## Computed band gap and ionisation energy for selected films with (010) faces

Using GPAW 26.7.0 with HSE06@PBE, the band gap and ionisation energy were calculated for each of 14 films with (010) faces, and the table records the results. The structures used here had first been relaxed with a different method, r2SCAN.

| crystal | crystal structure | film | band gap (eV) | ionisation energy (eV) |
|---|---|---|---|---|
| Al4GaAs5(010) | Cm | 8.0 Å | 1.9 | 5.7 |
| HfO2(010) | P2_1/c | 10.3 Å | 3.3 | 4.9 |
| TlBS3(010) | P2_1/c | 17.6 Å | 2.7 | 5.3 |
| AlGa2As3(010) | Imm2 | 12.1 Å | 1.6 | 5.5 |
| MgZnO2(010) | Cm | 6.5 Å | 3.9 | 7.1 |
| AlIn2Sb3(010) | Imm2 | 20.3 Å | 1.1 | 4.8 |
| MgZn2Se3(010) | Imm2 | 6.1 Å | 3.2 | 6.8 |
| Ta2O5(010) | Cmmm | 13.1 Å | 2.8 | 6.8 |
| InAlN2(010) | Pna2_1 | 10.0 Å | 2.4 | 6.3 |
| PbSnS2(010) | Amm2 | 8.2 Å | 1.7 | 5.6 |
| SiGeO4(010) | Pc | 14.2 Å | 4.9 | 9.4 |
| Ba3P4(010) | Fdd2 | 18.3 Å | 1.0 | 3.2 |
| SrSO3(010) | P2_1/m | 10.5 Å | 5.4 | 6.7 |
| Ge2SiN4(010) | P2_1/m | 7.6 Å | 2.3 | 6.7 |

Of all entries, SiGeO4(010) had the highest ionisation energy (9.4 eV) and Ba3P4(010) the lowest ionisation energy (3.2 eV). As a rule, though not without exceptions, the crystals with the larger band gap were also those with the higher ionisation energy. Comparing HfO2(010) with Ge2SiN4(010) gave a counterexample. The band gap of HfO2(010), 3.3 eV, was larger than that of Ge2SiN4(010), 2.3 eV, whereas its ionisation energy, 4.9 eV, was lower than the 6.7 eV found for Ge2SiN4(010). We split the table into the 5 crystals that contain oxygen and the others. The mean ionisation energy was 7.0 eV for the first group and 5.5 eV for the second.